# Minimum direct gaps in crystals of two elements

The table lists the calculated minimum direct gaps of 9 crystals of two elements, obtained with r2SCAN+rVV10 in VASP. The calculations use structures relaxed earlier with HSE06+D3. The column for mean atomic mass reflects the formula alone, not the calculations.

| crystal | structure | mean atomic mass (u) | minimum direct gap (eV) |
|---|---|---|---|
| In2Se3 | P-3m1 | 93.31 | 0.859 |
| WSe2 | P6_3/mmc | 113.93 | 1.712 |
| HgS | P3_221 | 116.33 | 1.950 |
| WS2 | P6_3/mmc | 82.65 | 1.992 |
| CF4 | C2/c | 17.60 | 10.268 |
| SnSe2 | CdI2 type | 92.22 | 1.483 |
| Se2C | Pnma | 56.65 | 2.801 |
| CO2 | R-3c | 14.67 | 7.251 |
| GaS | P6_3/mmc | 50.89 | 2.240 |

- The largest minimum direct gap, 10.268 eV, belongs to CF4, the smallest, 0.859 eV, to In2Se3.
- The mean atomic mass broadly runs against the minimum direct gap: crystals whose minimum direct gap is larger mostly have a lower mean atomic mass.
- HgS departs from this: its minimum direct gap is larger than that of In2Se3 (1.950 eV against 0.859 eV), yet its mean atomic mass is higher (116.33 u against 93.31 u).
- For the 3 crystals that contain carbon, the mean minimum direct gap is 6.773 eV, against 1.706 eV for the others.